## Table of maximum gap near the Fermi level and distance to the site's neighbours for aluminium-doped crystals that contain oxygen

Listed here are 7 aluminium-doped crystals that contain oxygen with their maximum gap near the Fermi level and distance to the site's neighbours. These are calculated values, obtained with r2SCAN in VASP, not measurements.

| crystal | crystal structure | defect | max. gap near the Fermi level (eV) | mean distance to neighbours (Å) |
|---|---|---|---|---|
| MgZnO2 | R-3m | Al-doped, cell of 32 atoms | 2.81 | 1.967 |
| GeSn3O8 | Pmmm | Al-doped, cell of 24 atoms | 2.06 | 1.953 |
| HfZn2SnO6 | R3 | Al-doped, cell of 40 atoms | 3.03 | 1.884 |
| Zn2Sn3O8 | P6_3mc | Al-doped, cell of 26 atoms | 1.76 | 1.853 |
| Bi2SeO2 | I4/mmm | Al-doped, cell of 25 atoms | 1.11 | 1.831 |
| CdO | wurtzite | Al-doped, −1% biaxial strain in the (0001) plane, cell of 36 atoms | 0.21 | 1.800 |
| ZnCd3O4 | P-43m | Al-doped, cell of 32 atoms | 0.27 | 1.790 |

As a rule, crystals with a larger maximum gap near the Fermi level also have a larger distance to the site's neighbours, though the tendency is not strict. Compare Al-doped HfZn2SnO6 with Al-doped MgZnO2: the maximum gap near the Fermi level of Al-doped HfZn2SnO6 is larger (3.03 eV against 2.81 eV), while its distance to the site's neighbours is smaller (1.884 Å against 1.967 Å). This runs against the tendency. For the 3 crystals that contain tin, the mean maximum gap near the Fermi level comes to 2.28 eV. The remaining crystals give a mean of 1.10 eV.